The following table reports calculated c-axis Drude plasma energy, formation energy and lattice parameter a for 6 crystals of space group I-4m2 that contain palladium, obtained with PBEsol in VASP 6.6.1.

\begin{tabular}{lrrr}
\hline
crystal & c-axis Drude plasma energy (eV) & formation energy (eV/atom) & a (Å) \\
\hline
Ni2PdPt & 4.9 & -0.016 & 3.675 \\
InAu2Pd & 8.4 & -0.284 & 4.107 \\
Ni2AuPd & 5.3 & 0.062 & 3.713 \\
HfPdRuSi2 & 6.1 & -0.754 & 3.901 \\
SrCuPdGe2 & 6.1 & -0.557 & 4.312 \\
CoNi2Pd & 5.8 & 0.045 & 3.576 \\
\hline
\end{tabular}

The lattice parameter a and the c-axis Drude plasma energy are positively correlated: where the lattice parameter a is larger, the c-axis Drude plasma energy is usually higher too. This trend is not without exceptions. Ni2PdPt has a larger lattice parameter a than CoNi2Pd (3.675 Å against 3.576 Å), yet its c-axis Drude plasma energy is lower (4.9 eV against 5.8 eV).